The following table gathers 17 crystals of three elements, together with their minimum direct gap, volume per atom and density as calculated at the LDA level in SIESTA.

| crystal | structure | minimum direct gap (eV) | volume per atom (Å³) | density (g/cm³) |
|---|---|---|---|---|
| B2CS | R3m | 2.82 | 8.8 | 3.084 |
| HfSnO4 | F-43m | 3.93 | 29.0 | 3.443 |
| MgZn2S3 | R3m | 2.52 | 20.1 | 3.454 |
| Al2BN3 | Immm | 3.72 | 7.2 | 4.081 |
| MgSnO2 | I4mm | 1.93 | 16.9 | 4.311 |
| LiNbO3 | P4/mbm | 1.93 | 11.0 | 4.459 |
| MgGeO2 | Amm2 | 1.45 | 11.4 | 4.707 |
| CrMoS4 | P-6m2 | 0.74 | 15.9 | 4.797 |
| Al2CdSe4 | spinel | 1.56 | 22.3 | 5.127 |
| Cd5SeS4 | I-4m2 | 0.98 | 24.7 | 5.166 |
| CaSnO3 | P4mm | 1.94 | 13.2 | 5.206 |
| Ga3Sb2P | Imm2 | 0.18 | 25.2 | 5.322 |
| LiCoO2 | R-3m | 0.89 | 7.6 | 5.354 |
| SnSiO4 | Pmn2_1 | 1.88 | 9.8 | 5.924 |
| Zn3CdO4 | P3m1 | 0.24 | 12.4 | 6.220 |
| In2CdO4 | spinel | 1.07 | 13.7 | 7.048 |
| CaHfN2 | R-3m | 1.04 | 12.4 | 8.232 |

The minimum direct gap ranges from 0.18 eV for Ga3Sb2P up to 3.93 eV for HfSnO4. There is a general tendency in the table for the density to decrease as the minimum direct gap increases. Contrary to this tendency, SnSiO4 has a larger minimum direct gap than CrMoS4 (1.88 eV against 0.74 eV), while its density is higher (5.924 g/cm³ against 4.797 g/cm³). Another counterexample is found in CaHfN2 and Ga3Sb2P, since CaHfN2 has the larger minimum direct gap of the two (1.04 eV, compared with 0.18 eV for Ga3Sb2P) and yet its density, 8.232 g/cm³, is higher than the 5.322 g/cm³ of Ga3Sb2P. If we split the table into the 4 crystals that contain cadmium and the remaining ones, the mean minimum direct gap is 0.96 eV for the first group and 1.92 eV for the second.